The table lists the band gap, mean nearest-neighbour distance and density of states near the Fermi level of 9 crystals of two elements, calculated with rVV10 in the unnamed code.

```
crystal	structure	band gap (eV)	mean nearest-neighbour distance (Å)	DOS within 0.2 eV of the Fermi level (states/eV per atom)
W2N3	P6_3/mmc	0.00	2.07	0.41
VS2	P6_3mc	0.00	2.37	0.58
MnGa4	Im-3m	0.00	2.44	0.42
MoS2	P6_3mc	0.00	2.45	0.44
WS2	P6_3mc	0.00	2.45	0.40
FeCo	CsCl type	0.00	2.47	0.82
Te2C	CdI2 type	0.00	2.53	0.70
Ti3Te4	R-3m	0.00	2.75	0.91
Sn3Te4	R-3m	0.00	3.01	0.34
```

The mean nearest-neighbour distance ranges from 2.07 Å for W2N3 to 3.01 Å for Sn3Te4. Knowing the mean nearest-neighbour distance of a crystal in this table tells us little about its density of states near the Fermi level. Although the mean nearest-neighbour distance of MnGa4 (2.44 Å) almost equals that of FeCo (2.47 Å), their densities of states near the Fermi level differ clearly: 0.42 states/eV per atom against 0.82 states/eV per atom.